**A data brief on crystals of space group Cm: Debye temperature, estimated Vickers hardness, formation energy and bulk modulus**

Listed here are 13 crystals of space group Cm together with their Debye temperature, estimated Vickers hardness, formation energy and bulk modulus. The values come from PET-MAD-S 1.6 calculations run in UPET.

| crystal | elastic Debye temperature (K) | estimated Vickers hardness (GPa) | formation energy (eV/atom) | bulk modulus (GPa) |
|---|---|---|---|---|
| Si4SnC5 | 886 | 23.66 | -0.063 | 195 |
| GaBP2 | 628 | 13.09 | -0.357 | 115 |
| Al6As3P2N | 471 | 7.26 | -0.641 | 82 |
| Al3Ga2InP6 | 432 | 6.70 | -0.594 | 77 |
| Al3GaIn2P6 | 398 | 6.07 | -0.556 | 75 |
| AlGaInP3 | 389 | 6.24 | -0.533 | 74 |
| AlGaIn4P6 | 334 | 5.47 | -0.440 | 69 |
| AlIn2AsP2 | 316 | 5.13 | -0.471 | 66 |
| AlGaIn4As6 | 265 | 4.50 | -0.414 | 59 |
| In3SbAsP | 228 | 3.65 | -0.306 | 54 |
| In5Sb2As3 | 215 | 3.48 | -0.307 | 50 |
| Al8GaInSb10 | 256 | 3.90 | -0.254 | 50 |
| Ga2InSb2As | 246 | 4.32 | -0.267 | 50 |

Among these crystals, Si4SnC5 has the highest Debye temperature (886 K) and In5Sb2As3 the lowest (215 K). In most cases, a crystal whose estimated Vickers hardness is higher also has a higher Debye temperature.

The trend does not hold for AlGaInP3 and Al3GaIn2P6. Although AlGaInP3 has a higher estimated Vickers hardness (6.24 GPa versus 6.07 GPa), its Debye temperature is lower, at 389 K compared with 398 K. On average, the Debye temperature is 308 K for the 10 crystals that contain indium, and 662 K for the rest.